**Young's modulus, mean nearest-neighbour distance and elastic constant C44 of crystals that contain lutetium**

The table below lists the Young's modulus, mean nearest-neighbour distance and elastic constant C44 of 7 crystals that contain lutetium. All values were calculated with CHGNet 0.3.0 using the chgnet package.

| crystal | structure | Young's modulus (GPa) | mean nearest-neighbour distance (Å) | C44 (GPa) |
|---|---|---|---|---|
| Lu2O3 | R-3 | 162.00 | 2.18 | 52.34 |
| NaLuCo4O8 | F-43m | 76.32 | 1.97 | 45.68 |
| LuCrFeO4 | R3m | 83.12 | 2.05 | 35.42 |
| LuMg | CsCl type | 23.50 | 3.23 | 23.91 |
| LuMg3 | Cu3Au type | 38.99 | 3.26 | 22.99 |
| LuZn | CsCl type | 35.70 | 3.03 | 13.97 |
| LuIn3 | Cu3Au type | 16.05 | 3.26 | 7.26 |

If we compare the mean nearest-neighbour distance with the elastic constant C44, we see a general tendency for a larger mean nearest-neighbour distance to come with a lower elastic constant C44. The tendency is not without exceptions. Compare Lu2O3 with NaLuCo4O8: the mean nearest-neighbour distance of Lu2O3, 2.18 Å, is larger than the 1.97 Å of NaLuCo4O8, and yet the elastic constant C44 of Lu2O3, 52.34 GPa, is higher than that of NaLuCo4O8, 45.68 GPa.